For 14 point defects in crystals that contain aluminium, the table reports maximum gap near the Fermi level and defect formation energy. All entries come from r2SCAN calculations run in VASP 6.6.1.

| crystal | crystal structure | defect | max. gap near the Fermi level (eV) | defect formation energy (eV) |
|---|---|---|---|---|
| AlIn2N3 | P3m1 | Al-on-In antisite (site 1 of 2), cell of 24 atoms | 0.9 | -3.085 |
| YScAlN3 | Cm | Y vacancy (site 2 of 2), cell of 23 atoms | 0.5 | 8.501 |
| Sc3AlN4 | R-3m | N vacancy (next to 3 Al and 3 Sc), cell of 31 atoms | 0.4 | 3.711 |
| Al2GaInSe6 | R3 | H interstitial, cell of 31 atoms | 0.8 | 1.392 |
| Al2Ga4InN7 | R3m | Ga-on-Al antisite (site 1 of 2), cell of 42 atoms | 1.4 | 1.882 |
| AlInS3 | R3c | Al interstitial, cell of 31 atoms | 0.6 | 1.924 |
| Al2GaN3 | Cmc2_1 | Ga-on-Al antisite (site 2 of 2), cell of 48 atoms | 3.9 | 2.054 |
| Al2GaSb2As | Imm2 | Sb-on-As antisite, cell of 30 atoms | 0.9 | 0.574 |
| Al2SiO5 | Pnma | O vacancy (next to 3 Al), cell of 31 atoms | 3.8 | 7.222 |
| AlGa5As3P3 | Pm | As interstitial, cell of 25 atoms | 0.6 | 3.932 |
| Sc5Al3N8 | P-6m2 | Al-on-Sc antisite (site 3 of 3), cell of 48 atoms | 1.8 | 0.628 |
| AlAs | zinc blende | O interstitial, cell of 33 atoms | 1.7 | -1.550 |
| AlGa2InSb4 | Cm | Al-on-Ga antisite (site 1 of 2), cell of 32 atoms | 0.3 | -0.070 |
| Al3SbP2 | Cc | Sb vacancy, cell of 35 atoms | 0.7 | 3.688 |

Values of maximum gap near the Fermi level range from 0.3 eV for the Al-on-Ga antisite in AlGa2InSb4 up to 3.9 eV for the Ga-on-Al antisite in Al2GaN3. Comparing defect formation energy with maximum gap near the Fermi level across the entries reveals no clear pattern.